For 9 crystals of space group Pmmm, the table gives the density of states near the Fermi level, density and volume per atom as calculated with PBEsol. The calculations were run in VASP 6.6.1.

| crystal | DOS within 0.2 eV of the Fermi level (states/eV per atom) | density (g/cm³) | volume per atom (Å³) |
|---|---|---|---|
| ZrTi2WSi4 | 0.620 | 6.69 | 14.99 |
| TiTaAlRu | 0.864 | 9.78 | 15.14 |
| HfRu2W | 0.990 | 15.07 | 15.55 |
| Na3InO2 | 0.229 | 3.47 | 17.20 |
| Mg2Cd2TeS3 | 0.086 | 4.95 | 20.83 |
| Fe2CoPt | 1.075 | 12.47 | 12.17 |
| YVB4 | 0.242 | 5.24 | 9.66 |
| FeCoPdRu | 1.278 | 10.83 | 12.35 |
| GaIn3Te4 | 0.444 | 6.82 | 28.15 |

Across most of the table, the crystals with a higher density are also the ones with a higher density of states near the Fermi level. This does not hold for HfRu2W and FeCoPdRu. Although HfRu2W has the higher density of the two (15.07 g/cm³ against 10.83 g/cm³), its density of states near the Fermi level is lower, at 0.990 states/eV per atom against 1.278 states/eV per atom.

Among the crystals, 3 contain ruthenium. Their mean density is 11.89 g/cm³, compared with 6.61 g/cm³ for the remaining ones. Looking at the density column, HfRu2W comes out on top with 15.07 g/cm³ and Na3InO2 at the bottom with 3.47 g/cm³.